# Crystals that contain niobium: density and volume per atom

This table contains density and volume per atom of 12 crystals that contain niobium. The values come from PBE calculations run in VASP. Mean atomic mass is given for reference and is fixed by the formula of each crystal.

```
crystal            density (g/cm³)  mean atomic mass (u)  volume per atom (Å³)
Na2LiNbO4 (P-6m2)              3.4                 26.23                 12.98
NaLiTaNbO6 (Cm)                4.2                 39.98                 15.81
NbAl9W2 (P-1)                  6.3                 58.62                 15.46
ZrHfNb3CN4 (Imm2)              9.0                 61.65                 11.38
NbIrW2O8 (Cmmm)                9.4                 65.07                 11.51
Nb2InCoS2 (Pm)                 7.0                 70.61                 16.65
HfTaNb2N4 (P4mm)              11.3                 75.16                 11.02
Ta2NbSiC2 (I4mm)               9.9                 84.49                 14.16
NbMo3 (Cmmm)                   9.7                 95.19                 16.31
Nb3Sn (Pm-3n)                  8.8                 99.36                 18.78
NbGaBi (Cc)                    9.3                123.87                 22.08
NbW7 (Im-3m)                  17.5                172.47                 16.34
```

Crystals with a higher mean atomic mass tend to have a higher density as well. Compared with HfTaNb2N4, NbGaBi has a higher mean atomic mass (123.87 u against 75.16 u) but a lower density (9.3 g/cm³ against 11.3 g/cm³), contrary to the tendency. NbGaBi has the heavier atoms, yet it is the less dense of the two. The reason is the space they occupy: the volume per atom is 22.08 Å³ for NbGaBi against 11.02 Å³ for HfTaNb2N4, and density is mean atomic mass divided by volume per atom. Likewise, Nb3Sn has a higher mean atomic mass than NbIrW2O8 (99.36 u against 65.07 u) and yet a density that is lower (8.8 g/cm³ against 9.4 g/cm³). Its heavier atoms would make Nb3Sn denser than NbIrW2O8 if both packed equally tightly. They do not: the volume per atom of Nb3Sn is 18.78 Å³, that of NbIrW2O8 11.51 Å³, and this is what makes Nb3Sn the less dense crystal. The highest density in the table belongs to NbW7 (17.5 g/cm³), the lowest to Na2LiNbO4 (3.4 g/cm³). Measured densities are usually slightly higher than those from PBE, because PBE gives slightly larger volumes. Limitation: calculations like these say nothing about whether every crystal listed can be made. Several exist only on paper.